Using PET-OMAD-S as implemented in UPET 0.3.1, we computed the volumes per atom of 7 crystals of space group C222_1, and the table shows them side by side. Unlike the other columns, the mean atomic mass comes straight from the formula rather than from the calculations.

| crystal | volume per atom (Å³) | mean atomic mass (u) |
|---|---|---|
| In3SbP2 | 28.12 | 88 |
| AlGaInAs3 | 24.54 | 73 |
| SnPbF4 | 17.54 | 67 |
| Zn5TeSeS3 | 21.43 | 63 |
| Si4GeC | 16.28 | 33 |
| AlPO4 | 15.40 | 20 |
| SiO2 | 15.38 | 20 |

A larger volume per atom generally goes with a higher mean atomic mass here, although individual crystals may not follow it. Zn5TeSeS3 and SnPbF4 do not fit the pattern. The volume per atom of Zn5TeSeS3, 21.43 Å³, is larger than that of SnPbF4, 17.54 Å³, but its mean atomic mass is lower: 63 u versus 67 u.